Calculated band gap, maximum atomic spin moment and mean nearest-neighbour distance of crystals that contain selenium

For 8 crystals that contain selenium, the table gives the band gap, maximum atomic spin moment and mean nearest-neighbour distance as calculated with PBEsol+U. The calculations were run in VASP.

| crystal | structure | band gap (eV) | max. spin moment of an atom (μB) | mean nearest-neighbour distance (Å) |
|---|---|---|---|---|
| MnSe | rock salt | 1.48 | 4.5 | 2.72 |
| MgMnTeSe | Pmm2 | 1.20 | 4.6 | 2.63 |
| MgCr2Se4 | spinel | 0.56 | 3.4 | 2.55 |
| NaCrSe2 | R-3m | 0.46 | 3.4 | 2.67 |
| MgCr4CdSe8 | F-43m | 0.38 | 3.4 | 2.56 |
| Cr2CdSe4 | spinel | 0.29 | 3.4 | 2.56 |
| CeCu2BiSe2O2 | P4mm | 0.00 | 0.8 | 2.40 |
| VAlSe3 | R32 | 0.00 | 2.0 | 2.53 |

In this table, a larger band gap mostly goes along with a larger maximum atomic spin moment. MgMnTeSe and MnSe are one counterexample. The band gap of MnSe (1.48 eV) is larger than that of MgMnTeSe (1.20 eV), but the maximum atomic spin moment of MnSe (4.5 μB) is smaller than that of MgMnTeSe (4.6 μB).